The table lists the effective electron masses of 10 crystals that contain scandium, calculated with PBE in ABINIT 10.8.3. All structures were first relaxed with PBEsol, a method other than the one used here. Unlike the other columns, the mean atomic mass was not calculated but taken from the formula.

| crystal | structure | electron mass (mₑ) | mean atomic mass (u) |
|---|---|---|---|
| YScO3 | P3m1 | 0.98 | 36 |
| Sc2AlGaO6 | P-6m2 | 0.56 | 28 |
| ScGaN2 | R-3m | 0.51 | 36 |
| ScGaO3 | R3c | 0.49 | 33 |
| Sc2AlInN4 | I-4m2 | 0.47 | 36 |
| ScAlN2 | R-3m | 0.37 | 25 |
| YScGaN3 | P3m1 | 0.36 | 41 |
| YSc2GaN4 | C2/m | 0.32 | 38 |
| ScInN2 | P3m1 | 0.21 | 47 |
| ScInN2 | P4/mmm | 0.11 | 47 |

The effective electron mass mostly decreases as the mean atomic mass increases, so a higher mean atomic mass usually means a smaller effective electron mass. A departure from this pattern appears for YScO3 and ScAlN2. The mean atomic mass is higher for YScO3 (36 u) than for ScAlN2 (25 u), yet the effective electron mass is larger for YScO3 (0.98 mₑ) than for ScAlN2 (0.37 mₑ).